Data on crystals of space group C2/m: density, mean nearest-neighbour distance and formation energy

Calculated with SevenNet-l3i5 in SevenNet 0.13.0, the density, mean nearest-neighbour distance and formation energy of 14 crystals of space group C2/m are set out below. Mean atomic masses are taken from the formulae and do not come from the calculations.

| crystal | density (g/cm³) | mean nearest-neighbour distance (Å) | mean atomic mass (u) | formation energy (eV/atom) |
|---|---|---|---|---|
| Zr4HfN5 | 8.376 | 2.26 | 61 | −1.7398 |
| AgIrRu2 | 13.959 | 2.69 | 126 | 0.3703 |
| Li2Al3CuO6 | 3.827 | 1.91 | 21 | −2.3941 |
| HfV2C3 | 8.630 | 2.11 | 53 | −0.5542 |
| Ge3SnO8 | 6.168 | 1.92 | 39 | −1.5845 |
| ScInO3 | 5.283 | 2.07 | 42 | −2.4801 |
| Sc4AlGaN6 | 4.659 | 2.18 | 30 | −1.4772 |
| Zr6CN5 | 6.990 | 2.30 | 52 | −1.6051 |
| SiGe3O8 | 5.595 | 1.84 | 31 | −1.8450 |
| Sc5InN6 | 4.979 | 2.26 | 35 | −1.5717 |
| CoRu5Sn6 | 9.087 | 2.67 | 106 | −0.1107 |
| GaBiO3 | 7.853 | 2.05 | 65 | −1.3892 |
| NiCu2 | 9.101 | 2.49 | 62 | 0.0002 |
| Cu5AuSn6 | 8.467 | 2.65 | 102 | −0.0370 |

On the whole, a higher mean atomic mass goes with a larger mean nearest-neighbour distance. GaBiO3 is an exception: its mean atomic mass is higher than that of Sc5InN6 (65 u against 35 u), yet its mean nearest-neighbour distance is smaller (2.05 Å against 2.26 Å). At 2.69 Å, the mean nearest-neighbour distance of AgIrRu2 is the largest in the table. The mean nearest-neighbour distance of SiGe3O8, at 1.84 Å, is the smallest.